For 12 crystals of space group R3c, the band gaps were calculated with LDA using FLEUR, and the results are given below. Before these calculations, all structures had been relaxed with PBEsol. The mean atomic mass is not a calculated result but follows from the formula.

```
crystal	mean atomic mass (u)	band gap (eV)
AlGaO3	28.9	3.87
YGaO3	41.3	3.76
CdTiO3	41.7	2.48
MgSnO3	38.2	2.37
LiTaO3	47.2	3.68
TiZnO3	32.2	2.84
HfCdO3	67.8	2.38
Na3SbS3	41.0	2.35
ZrCdO3	50.3	2.52
TiGaO3	33.1	0.00
ZnSnO3	46.4	1.22
LiNbO3	29.6	3.45
```

Across the table, knowing the band gap of a crystal says little about its mean atomic mass. For the 3 crystals that contain titanium, the mean band gap comes to 1.77 eV. The remaining crystals average 2.84 eV. Of all entries, AlGaO3 has the largest band gap, 3.87 eV, and TiGaO3 the smallest, 0.00 eV. Almost the same band gap (2.38 eV for HfCdO3, 2.35 eV for Na3SbS3) goes with a clearly different mean atomic mass (67.8 u against 41.0 u).